## Films with (001) faces and their density of states near the Fermi level and work function

I ran r2SCAN+rVV10 calculations in VASP 6.6.1 for 11 films with (001) faces. The table gives their density of states near the Fermi level and work function. Before these calculations, the structures were relaxed with r2SCAN.

| crystal | crystal structure | film | DOS within 0.2 eV of the Fermi level (states/eV per atom) | work function (eV) |
|---|---|---|---|---|
| TaC(001) | rock salt | 8.9 Å | 0.28 | 3.5 |
| YbSi(001) | Cmcm | 5.8 Å | 1.05 | 3.6 |
| ZrTa2C3(001) | I4/mmm | 20.3 Å | 0.33 | 3.7 |
| CaBi2(001) | Cmcm | 11.3 Å | 0.63 | 4.0 |
| ZrSi(001) | Pnma | 7.9 Å | 0.83 | 4.0 |
| TiTa2Si3Ge3(001) | C2 | 13.3 Å | 0.56 | 4.3 |
| CoWP(001) | Pnma | 13.4 Å | 0.60 | 4.4 |
| RuO2(001) | rutile | 4.6 Å | 0.55 | 4.5 |
| PtGe(001) | Pnma | 9.1 Å | 0.40 | 4.8 |
| NiRuMo(001) | C2/m | 12.0 Å | 1.04 | 4.9 |
| TiIrSi2(001) | P2_1/m | 6.0 Å | 0.77 | 5.0 |

The density of states near the Fermi level ranges from 0.28 states/eV per atom for TaC(001) to 1.05 states/eV per atom for YbSi(001). Work function and density of states near the Fermi level don't seem to be related here in any clear way. 3 crystals in the table contain tantalum. Their mean density of states near the Fermi level is 0.39 states/eV per atom, against 0.73 states/eV per atom for the others.